### The net spin moment per atom and density of crystals that contain nickel from calculation

Gathered in the table are 12 crystals that contain nickel, together with their net spin moment per atom and density as calculated with VASP 6.6.1 using PBEsol.

```
crystal     structure  net moment per atom (μB)  density (g/cm³)
Ba2CoNiTe4       P4mm                     0.000              6.7
NiMo6S8           R-3                     0.042              5.8
AlNi3        P6_3/mmc                     0.117              7.7
SrNiO2         P4/mmm                     0.138              5.9
Sr2NiWO6         I4/m                     0.200              7.1
CdNi2O4        spinel                     0.283              6.5
Ni3Cu            Cmmm                     0.336              9.4
Co3Ni3PtW       P-4m2                     0.397             13.2
CoNi2Pt3         P2/m                     0.707             16.4
FeNiPt2          Pmm2                     1.067             15.8
Fe2Co3Ni3      Pmc2_1                     1.458              9.1
Fe3Co3Ni2        P2/c                     1.698              9.0
```

The highest density in the set belongs to CoNi2Pt3 (16.4 g/cm³), and the lowest to NiMo6S8 (5.8 g/cm³). On the whole, the net spin moment per atom and the density rise together: where the net spin moment per atom is larger, the density is usually higher too. One departure from the trend concerns CdNi2O4 and AlNi3. Although the net spin moment per atom of CdNi2O4 is larger, at 0.283 μB compared with 0.117 μB, its density is lower, 6.5 g/cm³ against 7.7 g/cm³. The 3 crystals that contain platinum have a mean density of 15.1 g/cm³, compared with 7.5 g/cm³ for the remainder.